## Crystals of three elements compared by density and volume per atom

Calculations with optPBE-vdW in VASP give the density and volume per atom of 10 crystals of three elements, collected in the table below. Mean atomic mass comes straight from the formula rather than from the calculations.

| crystal | structure | density (g/cm³) | volume per atom (Å³) | mean atomic mass (u) |
|---|---|---|---|---|
| LiAlS2 | I-42d | 2.03 | 20.08 | 24.51 |
| Te3C4N5 | P-1 | 3.99 | 17.35 | 41.74 |
| NbSn3S8 | P-3m1 | 4.11 | 23.75 | 58.79 |
| NbBiO4 | P2/c | 7.42 | 13.65 | 60.98 |
| TaNbS4 | Pm | 5.47 | 20.33 | 67.02 |
| NiIr3Si8 | Pm-3m | 7.80 | 15.26 | 71.67 |
| Ru2SiGe3 | P3m1 | 7.06 | 17.56 | 74.69 |
| Al5InSb6 | C222 | 4.31 | 31.45 | 81.69 |
| Mg5CdTe6 | P31m | 3.97 | 34.85 | 83.29 |
| TiAuPd | Cmme | 11.76 | 16.53 | 117.09 |

Mg5CdTe6 tops the list for volume per atom with 34.85 Å³, while NbBiO4 comes last with 13.65 Å³. As a rule, the volume per atom falls as the density rises in this table. The tendency has exceptions, among them TaNbS4 and Te3C4N5. Although the density of TaNbS4 is higher, at 5.47 g/cm³ against 3.99 g/cm³, its volume per atom is larger: 20.33 Å³ against 17.35 Å³. The explanation is the mass of the atoms. On average, an atom of TaNbS4 weighs 67.02 u, compared with 41.74 u for Te3C4N5, and that more than makes up for the extra room each atom of TaNbS4 takes up. Also at odds with the tendency are Al5InSb6 and LiAlS2. Of the two, Al5InSb6 has the higher density, at 4.31 g/cm³ against 2.03 g/cm³ for LiAlS2, and yet its volume per atom of 31.45 Å³ is larger than the 20.08 Å³ of LiAlS2. More space per atom would normally mean lower density, but Al5InSb6 is denser than LiAlS2 because its atoms are heavier on average, at 81.69 u against 24.51 u. In density, Te3C4N5 and Mg5CdTe6 hardly differ (3.99 g/cm³ and 3.97 g/cm³), yet the volume per atom of Te3C4N5 is 17.35 Å³ while that of Mg5CdTe6 is 34.85 Å³.